The density and mean nearest-neighbour distance of 10 crystals of space group P4/mmm were obtained from SevenNet-l3i5 calculations performed with SevenNet and are collected in the table. The mean atomic mass was determined from the formula of each crystal, not from the calculations.

| crystal | density (g/cm³) | mean nearest-neighbour distance (Å) | mean atomic mass (u) |
|---|---|---|---|
| CoRu2Sn | 10.6 | 2.64 | 94.95 |
| Sr2FeNiO6 | 5.4 | 2.08 | 38.58 |
| ZnNiCu2 | 8.7 | 2.53 | 62.79 |
| Sr2FePtO6 | 6.8 | 2.13 | 52.22 |
| Hf2InCuO6 | 7.7 | 2.20 | 63.13 |
| TiSnPb2O6 | 8.5 | 2.16 | 67.70 |
| LuScN2 | 8.2 | 2.32 | 61.98 |
| Fe2NiRu | 9.3 | 2.51 | 67.86 |
| GaPb2SbO6 | 9.0 | 2.13 | 70.19 |
| Ba2HfReO6 | 8.6 | 2.23 | 73.54 |

Crystals with a larger mean nearest-neighbour distance tend to have a higher density as well. LuScN2 goes against this: its mean nearest-neighbour distance is larger than that of GaPb2SbO6 (2.32 Å against 2.13 Å), yet its density is lower (8.2 g/cm³ against 9.0 g/cm³). The largest mean nearest-neighbour distance in the table is found for CoRu2Sn (2.64 Å), and the smallest for Sr2FeNiO6 (2.08 Å).